For this exercise we calculated the volume per atom and maximum atomic spin moment of 13 crystals that contain nickel with PBE, using Quantum ESPRESSO, and collected the results in the table. These results do not establish that each crystal can be made. Some of the structures here exist only on paper.

| crystal | structure | volume per atom (Å³) | max. spin moment of an atom (μB) |
|---|---|---|---|
| CoNi2Cu | P-6m2 | 11.12 | 1.805 |
| Li2Co3NiO8 | R3m | 9.33 | 1.470 |
| AlFeNiAg | F-43m | 13.84 | 2.920 |
| FeNi2 | Cmcm | 11.19 | 2.785 |
| LiNiF4 | Cmmm | 10.76 | 0.769 |
| Ga2FeNi5N2 | I4/mmm | 10.87 | 1.879 |
| MnFeNi3Pt3 | P4mm | 13.24 | 3.463 |
| Cr2NiO4 | spinel | 10.36 | 2.313 |
| FeNi | CsCl type | 11.62 | 2.833 |
| CoNiCu | Imm2 | 11.22 | 1.789 |
| Fe3Co2Ni | P-3m1 | 11.53 | 2.825 |
| CoNi9Pt2 | P4/mmm | 11.75 | 1.932 |
| GaFeNi2N | P4/mmm | 10.88 | 1.849 |

The volume per atom ranges from 9.33 Å³ for Li2Co3NiO8 to 13.84 Å³ for AlFeNiAg. In most cases, the crystal with the larger maximum atomic spin moment also has the larger volume per atom. The tendency does not hold for Cr2NiO4 and CoNiCu. The maximum atomic spin moment of Cr2NiO4 is larger, 2.313 μB against 1.789 μB, but its volume per atom, 10.36 Å³, is smaller than that of CoNiCu, 11.22 Å³. If we take only the 7 crystals that contain iron, we find a mean volume per atom of 11.88 Å³, compared with 10.76 Å³ for all others.